**Data memo: maximum atomic spin moment and maximum gap near the Fermi level of point defects in crystals that contain sulfur**

Below are calculated values of maximum atomic spin moment and maximum gap near the Fermi level for 13 point defects in crystals that contain sulfur. All calculations used PBE+D3(BJ) in VASP. The geometries used here come from an earlier relaxation with PBE.

```json
[
  {"crystal": "Cs2Na2TeS", "crystal structure": "P4mm", "defect": "As-doped, cell of 24 atoms", "max. spin moment of an atom (μB)": 0.316, "max. gap near the Fermi level (eV)": 1.204},
  {"crystal": "AlGa3S6", "crystal structure": "Cm", "defect": "Ga vacancy (site 3 of 3), cell of 29 atoms", "max. spin moment of an atom (μB)": 0.223, "max. gap near the Fermi level (eV)": 0.782},
  {"crystal": "GaIn3Se2S2", "crystal structure": "Pm", "defect": "Cd-doped, cell of 32 atoms", "max. spin moment of an atom (μB)": 0.128, "max. gap near the Fermi level (eV)": 1.274},
  {"crystal": "Mg4Te3S", "crystal structure": "P3m1", "defect": "H interstitial, cell of 33 atoms", "max. spin moment of an atom (μB)": 0.195, "max. gap near the Fermi level (eV)": 0.605},
  {"crystal": "SnS2", "crystal structure": "–", "defect": "As-doped, sheet, cell of 36 atoms", "max. spin moment of an atom (μB)": 0.204, "max. gap near the Fermi level (eV)": 1.058},
  {"crystal": "Li8SeS3", "crystal structure": "Pm-3m", "defect": "Li-on-Se antisite, cell of 48 atoms", "max. spin moment of an atom (μB)": 0.039, "max. gap near the Fermi level (eV)": 1.246},
  {"crystal": "LiGaS2", "crystal structure": "I-42d", "defect": "As-doped, cell of 32 atoms", "max. spin moment of an atom (μB)": 0.355, "max. gap near the Fermi level (eV)": 1.665},
  {"crystal": "AlGaCu2S4", "crystal structure": "I-4", "defect": "Cu vacancy (site 1 of 2), +2.25% biaxial strain in the (001) plane, cell of 31 atoms", "max. spin moment of an atom (μB)": 0.084, "max. gap near the Fermi level (eV)": 1.247},
  {"crystal": "Ga2TeS2", "crystal structure": "I4_1md", "defect": "Ga vacancy, cell of 29 atoms", "max. spin moment of an atom (μB)": 0.181, "max. gap near the Fermi level (eV)": 1.344},
  {"crystal": "GaS", "crystal structure": "–", "defect": "Ga vacancy, sheet, cell of 35 atoms", "max. spin moment of an atom (μB)": 0.159, "max. gap near the Fermi level (eV)": 1.660},
  {"crystal": "MgCdS2", "crystal structure": "P3m1", "defect": "Cd vacancy, cell of 35 atoms", "max. spin moment of an atom (μB)": 0.219, "max. gap near the Fermi level (eV)": 1.903},
  {"crystal": "CdS", "crystal structure": "wurtzite", "defect": "As-doped, cell of 36 atoms", "max. spin moment of an atom (μB)": 0.225, "max. gap near the Fermi level (eV)": 0.693},
  {"crystal": "Li2S", "crystal structure": "Immm", "defect": "Bi-doped, +3.6% biaxial strain in the (110) plane, cell of 24 atoms", "max. spin moment of an atom (μB)": 0.312, "max. gap near the Fermi level (eV)": 1.217}
]
```

In this table, the maximum gap near the Fermi level and the maximum atomic spin moment show no clear relation.